We calculated the band gaps of 8 crystals that contain gallium with PBEsol0 in the unnamed plane-wave code, and the table collects the results. The geometries come from an earlier relaxation with PBEsol. The formula alone fixes the mean atomic mass, so this column is not a calculated result.

```
crystal	structure	mean atomic mass (u)	band gap (eV)
ScAlGa4In2Se12	P1	76.41	1.907
GaInN2	P3m1	53.14	2.039
LuScGa2O6	Cm	45.54	4.905
Sc3GaIn2N6	P3m1	43.19	2.543
GaAlP2	Pmc2_1	39.66	2.749
Al2Ga3InN6	P31m	38.50	4.016
AlGa2BP4	Pm	37.64	2.017
GaBP2	Pmc2_1	35.62	1.440
```

Sorting the crystals by mean atomic mass gives no clear pattern in their band gap. Among these crystals, GaBP2 has the smallest band gap, 1.440 eV, while that of LuScGa2O6 is largest, 4.905 eV. A mean band gap of 2.069 eV holds for the 3 crystals that contain phosphorus, against 3.082 eV for the rest.